Each row of the table is one of 8 crystals of space group P2_1/c, with its volume per atom and net spin moment per atom as obtained from PBE calculations in VASP.

```
crystal,volume per atom (Å³),net moment per atom (μB)
MnZnP4,20.47,0.00
FeBiP,18.22,0.00
TiTaO4,10.57,0.16
La2MnPdSi2,21.50,0.00
TiNbO4,10.40,0.14
LaCrGa,23.14,0.00
TiVO4,10.34,0.17
Li3CuF6,10.04,0.20
```

The volume per atom mostly runs against the net spin moment per atom, so that a larger net spin moment per atom tends to come with a smaller volume per atom. TiNbO4 and TiTaO4 are one counterexample. The net spin moment per atom of TiTaO4 (0.16 μB) is larger than that of TiNbO4 (0.14 μB), but the volume per atom of TiTaO4 (10.57 Å³) is larger than that of TiNbO4 (10.40 Å³). In the series TiVO4 0.17 μB, TiNbO4 0.14 μB, TiTaO4 0.16 μB, only one element changes, moving down a group of the periodic table, but the net spin moment per atom neither rises nor falls all the way. Taken together, the 3 crystals in the table that contain oxygen have a mean net spin moment per atom of 0.16 μB. For the other crystals, the mean is 0.04 μB.